# Point defects in crystals that contain calcium: calculated maximum atomic spin moment, maximum gap near the Fermi level and outward shift of the neighbours

For 11 point defects in crystals that contain calcium, the maximum atomic spin moment, maximum gap near the Fermi level and outward shift of the neighbours were calculated with PBEsol, using the unnamed plane-wave code. The results are given in the following table.

| crystal | crystal structure | defect | max. spin moment of an atom (μB) | max. gap near the Fermi level (eV) | mean outward shift of neighbours (Å) |
|---|---|---|---|---|---|
| Ca3SiO5 | R3m | Ca vacancy (site 1 of 3), cell of 26 atoms | 0.5 | 3.5 | 0.26 |
| CsCaBr3 | P6_3/mmc | Br vacancy, cell of 29 atoms | 0.1 | 3.4 | −0.08 |
| CaCl2O4 | – | Ca vacancy, sheet, cell of 27 atoms | 0.1 | 2.7 | 0.44 |
| Ca2VO3 | C2/m | O vacancy (next to 3 Ca and 3 V), cell of 47 atoms | 2.1 | 0.6 | 0.00 |
| Ba2CaWO6 | I4/m | Ca vacancy, cell of 39 atoms | 0.1 | 3.1 | 0.04 |
| CaCO3 | R-3c | Ca vacancy, cell of 39 atoms | 0.1 | 5.1 | 0.15 |
| CaFeP2O7 | P-1 | O vacancy (site 7 of 7), cell of 43 atoms | 3.4 | 0.4 | −0.13 |
| CaF2 | fluorite | F vacancy, cell of 23 atoms | 0.0 | 5.4 | 0.02 |
| CaSO4 | Pmn2_1 | Ca vacancy, cell of 23 atoms | 0.2 | 5.9 | 0.02 |
| CaSeO4 | I4_1/a | Ca vacancy, cell of 23 atoms | 0.2 | 3.4 | 0.04 |
| CaGa2O4 | spinel | Ga vacancy, cell of 27 atoms | 0.4 | 2.7 | 0.28 |

No clear relation between the maximum atomic spin moment and the outward shift of the neighbours was evident in this table.